Table of band gaps for crystals that contain silicon

For 16 crystals that contain silicon, we calculated the band gaps with HSE06@PBE, using GPAW. The results are collected in the table. Before these calculations, the structures had been relaxed with another method, PBEsol. Unlike the other columns, the mean atomic mass comes straight from the formula and not from the calculations.

| crystal | structure | band gap (eV) | mean atomic mass (u) |
|---|---|---|---|
| Mg2SiO4 | Pbam | 6.5 | 20.1 |
| Si3GeC4 | P3m1 | 2.9 | 25.6 |
| Si3GeC2 | C2 | 0.9 | 30.2 |
| ZrSiO4 | Ima2 | 6.2 | 30.6 |
| SiGe3O8 | R-3 | 3.4 | 31.2 |
| Mg4SiPbO8 | F-43m | 3.4 | 32.9 |
| Zr3Si3N8 | R-3m | 2.3 | 33.6 |
| Zr2SiGeO8 | Pmmm | 3.3 | 34.3 |
| SnSiO4 | P-3m1 | 3.7 | 35.1 |
| Si5Ge | P3m1 | 1.1 | 35.5 |
| Mg2Cd2SiGeO8 | Imm2 | 3.4 | 35.9 |
| ZrHfSiGeO8 | P2 | 6.3 | 41.5 |
| Si2As2O | Cmc2_1 | 1.7 | 44.4 |
| Ba2SiO4 | Pnma | 6.6 | 52.4 |
| Ba3SiO5 | I4/mcm | 5.0 | 57.8 |
| SiBi12O20 | I23 | 3.6 | 86.5 |

In this table, the mean atomic mass and the band gap show no clear relation.